The table below lists the effective hole mass, effective electron mass, density and band gap of 6 crystals that contain lithium. All values were calculated with r2SCAN in VASP.

| crystal | structure | hole mass (mₑ) | electron mass (mₑ) | density (g/cm³) | band gap (eV) |
|---|---|---|---|---|---|
| Li3P | P6_3/mmc | 0.689 | 0.306 | 1.5 | 1.1 |
| Li2S3 | Cmc2_1 | 1.345 | 0.633 | 1.9 | 1.8 |
| CsRb3Li2In2Cl12 | R3m | 1.610 | 0.794 | 3.2 | 4.0 |
| LiYO2 | P6_3/mmc | 1.393 | 0.532 | 3.5 | 3.9 |
| Li2HgSnSe3S | Cm | 0.459 | 0.178 | 4.9 | 1.3 |
| LiBiO2 | R-3m | 1.204 | 0.413 | 7.7 | 1.5 |

At the upper end of the band gap values is CsRb3Li2In2Cl12, with 4.0 eV. At the lower end is Li3P, with 1.1 eV. The band gap and the effective hole mass mostly move in the same direction. A crystal with a larger band gap usually also has a larger effective hole mass. One exception: Li2HgSnSe3S has a larger band gap than Li3P (1.3 eV against 1.1 eV), while the effective hole mass of Li2HgSnSe3S is smaller (0.459 mₑ against 0.689 mₑ).